Calculated formation energy, density of states near the Fermi level and volume per atom of crystals of space group I4/mmm

For 10 crystals of space group I4/mmm, the formation energy, density of states near the Fermi level and volume per atom were calculated with PBEsol, using VASP. The results are given in the table below.

| crystal | formation energy (eV/atom) | DOS within 0.2 eV of the Fermi level (states/eV per atom) | volume per atom (Å³) |
|---|---|---|---|
| MnNi2Cu2 | 0.13 | 1.19 | 11.139 |
| Zr2HfCN2 | -1.69 | 0.25 | 11.956 |
| YSc2N3 | -1.96 | 0.03 | 12.319 |
| Re2Si | -0.27 | 0.41 | 13.438 |
| Al4Co | -0.24 | 0.43 | 14.310 |
| ZrV2 | 0.10 | 1.27 | 16.028 |
| Ag5Au4 | -0.05 | 0.26 | 16.759 |
| CaMo2As2 | -0.41 | 0.70 | 19.514 |
| In3Ag | 0.05 | 0.41 | 22.597 |
| In5Te3S2 | -0.31 | 0.40 | 26.562 |

In most cases, the crystals with a higher density of states near the Fermi level are also those with a higher formation energy. An exception is found in CaMo2As2 and Ag5Au4: although the density of states near the Fermi level of CaMo2As2 is higher (0.70 states/eV per atom against 0.26 states/eV per atom), its formation energy is lower than that of Ag5Au4 (-0.41 eV/atom against -0.05 eV/atom).